To get a feel for how such data can be read, we start from a table of 13 crystals that contain strontium. Their density, band gap and mean nearest-neighbour distance were calculated with r2SCAN in VASP.

```
crystal     structure  density (g/cm³)  band gap (eV)  mean nearest-neighbour distance (Å)
BaSr2Zr3O9     P4/mmm            5.578          3.785                                2.249
SrCaNF            R3m            3.893          2.170                                2.513
BaSrTiPbO6       Pmm2            6.770          1.649                                2.118
SrGe2PbO6        R-3m            7.935          0.650                                2.069
Sr2RuBiO6       Fm-3m            6.551          0.365                                2.180
RbSrAu10       P6/mmm           13.697          0.000                                2.899
SrVP2            Cmce            3.530          0.000                                2.437
Sr4Fe4O11        Cmmm            5.414          0.000                                2.038
SrZrPI            R3m            5.061          0.000                                2.847
Sr2CdGeO5        Pmm2            5.279          0.000                                2.074
SrMnInO4         I4mm            6.106          0.000                                2.032
Sr2NbPbO6       Fm-3m            6.303          0.000                                2.202
SrPt2BiP         I4mm           10.714          0.000                                2.666
```

If we compare the band gap with the density, no clear pattern appears in these data. Reading down the column, we find that the density is highest for RbSrAu10, at 13.697 g/cm³, and lowest for SrVP2, at 3.530 g/cm³.